Each row gives one of 12 point defects in crystals that contain oxygen. The columns hold the distance to the site's neighbours and change in volume per atom, as calculated with PBE in the unnamed code.

```
crystal,crystal structure,defect,mean distance to neighbours (Å),change in volume (%)
Y2BiO2,I4/mmm,25% S,2.50,10.34
CoSO4,Cmcm,"Cl-doped, cell of 36 atoms",2.34,8.43
HfO2,P2_1/c,25% Y,2.29,4.79
NaFeO2,R-3m,"P-doped, cell of 28 atoms",2.26,4.55
Ag2O,Pn-3m,12.5% F,2.26,3.31
CaSb2O6,P-31m,16.7% N,2.09,1.91
TiIr2RuO8,Pmmm,"F-doped, cell of 24 atoms",2.11,1.70
W3MoO12,P4,8.33% N,1.79,1.58
MgZn5O6,Cm,"Al-doped, cell of 36 atoms",1.81,-0.08
Ni3SO6,R3,"N-doped, cell of 40 atoms",1.88,-0.33
Zn3CdO4,P3m1,4.17% Al,1.83,-0.38
Ba2HfTiO6,Amm2,"F-doped, cell of 40 atoms",2.25,-0.43
```

Of all entries, Y2BiO2 with 25% S shows the largest distance to the site's neighbours (2.50 Å). The smallest distance to the site's neighbours belongs to W3MoO12 with 8.33% N (1.79 Å). Sorting by distance to the site's neighbours roughly sorts by change in volume per atom in the same direction. The match is not exact. F-doped Ba2HfTiO6 has a larger distance to the site's neighbours than W3MoO12 with 8.33% N, at 2.25 Å against 1.79 Å. Yet its change in volume per atom is smaller, at -0.43 % against 1.58 %. P-doped NaFeO2 and F-doped Ba2HfTiO6 match closely in distance to the site's neighbours (2.26 Å, 2.25 Å). Their change in volume per atom values of 4.55 % and -0.43 % do not.